Here we consider 10 films with (110) faces and report their band gap, ionisation energy and mean nearest-neighbour distance, which were calculated at the PBEsol level with GPAW.

| crystal | crystal structure | film | band gap (eV) | ionisation energy (eV) | mean nearest-neighbour distance (Å) |
|---|---|---|---|---|---|
| TaAlO4(110) | I4_1md | 4.6 Å | 3.942 | 8.0 | 1.84 |
| Cs2InAgF6(110) | Fm-3m | 12.7 Å | 2.064 | 6.0 | 2.30 |
| CdS(110) | zinc blende | 10.3 Å | 1.531 | 5.9 | 2.48 |
| SnSeS(110) | Imma | 8.0 Å | 0.676 | 5.8 | 2.56 |
| CdSe(110) | zinc blende | 6.4 Å | 1.463 | 5.6 | 2.59 |
| GaCuSe2(110) | I-42d | 3.9 Å | 1.880 | 5.6 | 2.35 |
| HgS(110) | zinc blende | 16.7 Å | 0.280 | 5.5 | 2.51 |
| HgTe(110) | zinc blende | 4.6 Å | 1.324 | 5.0 | 2.74 |
| Na2Se3(110) | Cmc2_1 | 17.3 Å | 0.723 | 4.8 | 2.65 |
| CuI(110) | zinc blende | 18.9 Å | 1.384 | 4.6 | 2.56 |

A larger band gap generally goes along with a smaller mean nearest-neighbour distance in this set. An example of an exception is provided by CdSe(110) and HgS(110). The band gap is larger for CdSe(110) (1.463 eV) than for HgS(110) (0.280 eV), but the mean nearest-neighbour distance is larger for CdSe(110), at 2.59 Å against 2.51 Å. Another exception is found in HgTe(110) and SnSeS(110). Here HgTe(110) has the larger band gap, 1.324 eV against 0.676 eV for SnSeS(110), while its mean nearest-neighbour distance of 2.74 Å is larger than that of SnSeS(110), which is 2.56 Å. For the 3 entries that contain sulfur, the mean band gap comes to 0.829 eV. The other entries average 1.826 eV. The largest band gap in the table belongs to TaAlO4(110) (3.942 eV), and the smallest to HgS(110) (0.280 eV).